### Comparison of effective electron mass and band gap across crystals that contain tungsten

Calculations with r2SCAN+rVV10 in the unnamed code were carried out for 8 crystals that contain tungsten, and the resulting effective electron mass and band gap are tabulated below. No calculation is needed for the mean atomic mass, which is determined by the formula of each crystal.

\begin{tabular}{lrrr}
\hline
crystal & electron mass (mₑ) & mean atomic mass (u) & band gap (eV) \\
\hline
WMo3Te6Se2 (P3m1) & 0.78 & 116.3 & 0.4 \\
W3Te2S4 (P1) & 0.69 & 103.9 & 1.0 \\
WMo3Te5S3 (Cm) & 0.63 & 100.5 & 0.6 \\
WMoSe2S2 (P-6m2) & 0.41 & 83.6 & 0.9 \\
WS2 (R3m) & 0.56 & 82.7 & 1.2 \\
CaWPb2O6 (I4/m) & 0.84 & 73.4 & 2.4 \\
W2MoS6 (P3m1) & 0.65 & 72.9 & 0.9 \\
SrMnWO6 (P312) & 2.79 & 46.9 & 2.5 \\
\hline
\end{tabular}

The band gap ranges from 0.4 eV for WMo3Te6Se2 to 2.5 eV for SrMnWO6. If the crystals are compared pairwise, the one with the larger band gap mostly has the lower mean atomic mass. An exception to this is found in WS2 and W2MoS6. The band gap of WS2 is larger (1.2 eV against 0.9 eV), yet its mean atomic mass is higher, at 82.7 u compared with 72.9 u. If the crystals that contain molybdenum are taken separately, 4 in number, their mean band gap is found to be 0.7 eV, compared with 1.8 eV for the remainder.